The ionisation energy and minimum direct gap given here for 8 films with (11-20) faces were calculated, with AM05 as the method and Quantum ESPRESSO 7.5 as the code. The crystal structures were relaxed beforehand with PBE, a different method from the one used for these values.

| crystal | crystal structure | film | ionisation energy (eV) | minimum direct gap (eV) |
|---|---|---|---|---|
| GaInSb2(11-20) | R3m | 11.4 Å | 4.487 | 0.4 |
| InN(11-20) | wurtzite | 9.0 Å | 5.309 | 0.4 |
| BeTe(11-20) | wurtzite | 16.0 Å | 5.161 | 2.2 |
| Li2NbBiO6(11-20) | R-3 | 10.5 Å | 7.071 | 0.9 |
| NaBiTe2(11-20) | R-3m | 9.0 Å | 4.861 | 1.3 |
| Si5Ge(11-20) | P3m1 | 7.8 Å, H-capped | 4.617 | 1.2 |
| GaBPN(11-20) | R3m | 9.6 Å | 5.017 | 0.9 |
| CdHg2S3(11-20) | P3m1 | 8.5 Å | 5.678 | 1.0 |

In this table, the minimum direct gap and the ionisation energy show no clear relation.